**Summary of computed work function, density of states near the Fermi level and mean nearest-neighbour distance for films that contain silicon**

We calculated the work function, density of states near the Fermi level and mean nearest-neighbour distance of 15 films that contain silicon with LDA as implemented in VASP, and the values are collected in the table.

| crystal | crystal structure | film | work function (eV) | DOS within 0.2 eV of the Fermi level (states/eV per atom) | mean nearest-neighbour distance (Å) |
|---|---|---|---|---|---|
| PdPtSi2(010) | Pmn2_1 | 11.1 Å | 5.14 | 0.29 | 2.3929 |
| Co2PdSi6(10-11) | P-3m1 | 12.4 Å | 5.08 | 0.35 | 2.2787 |
| FeCoRuSi(110) | F-43m | 6.0 Å | 5.08 | 1.06 | 2.3979 |
| NiSi(100) | Pnma | 5.0 Å | 5.08 | 0.70 | 2.2430 |
| Ni4Si3Ge(100) | – | 10 Å, Ge at the surface | 4.92 | 0.41 | 2.2692 |
| Ru5Si3(100) | Pbam | 5.2 Å | 4.67 | 0.98 | 2.3967 |
| CoNiSiGe(010) | Pmc2_1 | 5.7 Å | 4.67 | 0.44 | 2.2148 |
| TiTaSi4(100) | Pmma | 7.1 Å | 4.65 | 0.43 | 2.4495 |
| Ti3Mo2Si5(010) | – | 10 Å, Mo at the surface | 4.57 | 0.89 | 2.6009 |
| Ta2W3MoSi3(010) | – | 9 Å, Mo at the surface | 4.41 | 0.82 | 2.4981 |
| ZrPtSi2(100) | Pmn2_1 | 8.1 Å | 4.35 | 0.36 | 2.5176 |
| TiSi(100) | Cmmm | 9.0 Å | 4.13 | 0.78 | 2.5988 |
| TiSiGe(001) | C2/c | 10.7 Å | 4.12 | 0.63 | 2.5282 |
| Hf10Si3Ge2(101) | – | 10 Å, Ge at the surface | 3.78 | 0.63 | 2.6821 |
| Zr2Ti3Si5(010) | – | 10 Å, Zr at the surface | 3.51 | 0.68 | 2.6122 |

With 5.14 eV, PdPtSi2(010) showed the largest work function of all entries. At the other end, the work function of Zr2Ti3Si5(010) was 3.51 eV. When the crystals were compared pairwise, the one with the larger work function usually had the smaller mean nearest-neighbour distance. Compared with CoNiSiGe(010), PdPtSi2(010) had a larger work function (5.14 eV against 4.67 eV) but a larger mean nearest-neighbour distance (2.3929 Å against 2.2148 Å), contrary to the trend. Averaged over the 5 crystals that contain titanium, the work function was 4.20 eV, whereas the average over the rest was 4.72 eV.